Quantum ESPRESSO calculations with LDA gave the density, mean nearest-neighbour distance and density of states near the Fermi level of the 7 crystals of four elements in the table.

| crystal | density (g/cm³) | mean nearest-neighbour distance (Å) | DOS within 0.2 eV of the Fermi level (states/eV per atom) |
|---|---|---|---|
| TaCuIr3W (R3m) | 19.2 | 2.533 | 0.9 |
| ZrHfV2Si4 (Pm) | 6.9 | 2.468 | 0.6 |
| PdPtTe2Se2 (P2/m) | 9.2 | 2.573 | 0.4 |
| La2TiRuO6 (P4/mmm) | 7.4 | 2.076 | 0.3 |
| NiPtRuSi6 (P3m1) | 6.7 | 2.363 | 0.3 |
| Sr2NbMoO6 (P4/mmm) | 6.2 | 2.126 | 0.2 |
| Al2InAsN2 (I-4m2) | 4.9 | 2.059 | 0.2 |

Sorting by density of states near the Fermi level roughly sorts by density as well, with higher densities mostly among crystals of higher density of states near the Fermi level. Not every pair fits. Although the density of states near the Fermi level of ZrHfV2Si4 is higher than that of PdPtTe2Se2 (0.6 states/eV per atom, 0.4 states/eV per atom), its density, 6.9 g/cm³, is lower than the 9.2 g/cm³ of PdPtTe2Se2.